The table covers 7 crystals of space group I4/mmm. Its columns give the mean nearest-neighbour distance, density and formation energy, computed with r2SCAN+rVV10 in VASP 6.6.1. One column is different: the mean atomic mass is taken from the formula, not from the calculations.

```
crystal	mean nearest-neighbour distance (Å)	mean atomic mass (u)	density (g/cm³)	formation energy (eV/atom)
TiAl3	2.6998	32.2	3.435	-0.44
ZrAl3	2.8241	43.0	4.173	-0.53
Al2Cu	2.5977	39.2	4.614	-0.08
Na2PdI6	2.9513	101.5	4.691	-0.88
Ti2Te2C	2.3804	72.6	5.314	-0.59
HfAl3	2.7694	64.9	6.364	-0.42
HgCl	2.4646	118.0	7.272	-0.71
```

The formation energy ranges from -0.88 eV/atom for Na2PdI6 to -0.08 eV/atom for Al2Cu. Crystals with a higher mean atomic mass tend to have a lower formation energy. The rule is not strict. Al2Cu is an exception. Its mean atomic mass is higher than that of TiAl3 (39.2 u against 32.2 u). Yet its formation energy is higher: -0.08 eV/atom against -0.44 eV/atom. Here one element is replaced down its group: TiAl3 -0.44 eV/atom, ZrAl3 -0.53 eV/atom, HfAl3 -0.42 eV/atom. The formation energy shows no steady rise or fall.